Computed band gap and maximum zone-centre phonon frequency without LO shift of crystals that contain caesium

The table lists band gap and maximum zone-centre phonon frequency without LO shift for 8 crystals that contain caesium, calculated at the PBEsol level with GPAW.

```
crystal            structure  band gap (eV)  max. phonon at Γ, no LO shift (cm⁻¹)
CsCaF3      cubic perovskite           7.07                                 367.2
Cs2NaBr3               P-3m1           3.99                                 145.8
Cs2ZrCl6               Fm-3m           3.61                                 317.9
Cs2HF                   R-3m           3.15                                 632.9
CsPbF3      cubic perovskite           2.51                                 161.2
CsRbZrI6               F-43m           1.62                                 180.8
CsAgF2                P4/mmm           1.31                                 288.2
Cs2HgSnTe4             I-42m           0.59                                 184.6
```

The table gives no sign of a systematic relation between maximum zone-centre phonon frequency without LO shift and band gap. The band gaps span 0.59 eV (Cs2HgSnTe4) to 7.07 eV (CsCaF3).